# Selenium vacancies in crystals that contain sulfur: gap between filled and empty levels, maximum shift of a host atom and outward shift of the neighbours

We tabulate the gap between filled and empty levels, maximum shift of a host atom and outward shift of the neighbours for 11 selenium vacancies in crystals that contain sulfur. Every entry was calculated. The method is PBE+D3(BJ), and the program is the unnamed code.

| crystal | crystal structure | defect | gap between filled and empty levels (eV) | max. shift of a host atom (Å) | mean outward shift of neighbours (Å) |
|---|---|---|---|---|---|
| Ga3InSe2S2 | P3m1 | Se vacancy (site 2 of 2), cell of 31 atoms | 0.41 | 0.216 | -0.208 |
| Mo2TeSe2S | P3m1 | Se vacancy (site 2 of 2), cell of 23 atoms | 0.00 | 0.039 | -0.022 |
| Al8Se7S | Cm | Se vacancy (site 3 of 7), cell of 31 atoms | 0.69 | 0.282 | -0.265 |
| WMo3Se4S4 | Cm | Se vacancy (site 2 of 4), cell of 23 atoms | 0.37 | 0.081 | -0.061 |
| W2SeS3 | P3m1 | Se vacancy, cell of 23 atoms | 0.44 | 0.081 | -0.063 |
| Hf3TiSe4S4 | P3m1 | Se vacancy (site 3 of 4), cell of 47 atoms | 0.00 | 0.268 | 0.248 |
| Hf3Se5S | Cm | Se vacancy (site 2 of 5), cell of 26 atoms | 0.00 | 0.293 | 0.289 |
| In6Se5S | Cm | Se vacancy (site 3 of 5), cell of 35 atoms | 0.48 | 0.363 | -0.320 |
| GaInSeS | P3m1 | Se vacancy (next to 3 Ga), cell of 31 atoms | 0.25 | 0.171 | -0.169 |
| Ga8Se5S3 | P3m1 | Se vacancy (site 5 of 5), cell of 47 atoms | 0.49 | 0.375 | -0.369 |
| W2Se3S | P3m1 | Se vacancy (site 1 of 3), cell of 23 atoms | 0.58 | 0.096 | -0.076 |

The gap between filled and empty levels mostly falls as the outward shift of the neighbours grows. A few crystals may break this pattern. Compare the Se vacancy in Al8Se7S with the Se vacancy in Ga8Se5S3. The outward shift of the neighbours is larger for the Se vacancy in Al8Se7S, at -0.265 Å against -0.369 Å. The gap between filled and empty levels of the Se vacancy in Al8Se7S, 0.69 eV, is nevertheless larger than that of the Se vacancy in Ga8Se5S3, 0.49 eV.